The table below lists the mean nearest-neighbour distance, Fermi velocity and density of states near the Fermi level of 13 crystals of space group P-3m1, which I calculated with PBEsol in VASP. One column differs from the others: the mean atomic mass is given by the formula, not by the calculations.

```
crystal  mean nearest-neighbour distance (Å)  mean Fermi velocity (×10⁵ m/s)  mean atomic mass (u)  DOS within 0.2 eV of the Fermi level (states/eV per atom)
NiPdBi2                                 2.71                            6.66                   146                                                      0.577
NiSi2                                   2.34                            9.78                    38                                                      0.291
CrCoTe2                                 2.67                            2.86                    92                                                      0.690
CoPdSn2                                 2.60                            6.24                   101                                                      0.569
TiTa2                                   2.79                            3.09                   137                                                      1.591
InAu3                                   2.82                            9.51                   176                                                      0.353
NbMnAs2                                 2.47                            3.00                    74                                                      0.604
KErH2                                   2.54                            0.96                    52                                                      1.675
ZnNiTe2                                 2.66                            6.14                    95                                                      0.580
ZrNbN2                                  2.24                            4.05                    53                                                      0.495
ZnFeTe2                                 2.60                            4.43                    94                                                      0.346
InPdSn2                                 2.75                            7.31                   115                                                      0.407
MnMoP2                                  2.33                            3.94                    53                                                      0.475
```

As a rough rule, the higher the density of states near the Fermi level, the lower the Fermi velocity, with some exceptions. Compare NiPdBi2 and ZnFeTe2. The density of states near the Fermi level is 0.577 states/eV per atom for NiPdBi2 and 0.346 states/eV per atom for ZnFeTe2, the Fermi velocity 6.66 ×10⁵ m/s and 4.43 ×10⁵ m/s. Here the crystal with the higher density of states near the Fermi level has the higher Fermi velocity, contrary to the trend. Of the crystals in the table, 3 contain nickel. Their mean Fermi velocity is 7.53 ×10⁵ m/s, against 4.54 ×10⁵ m/s for the remaining ones.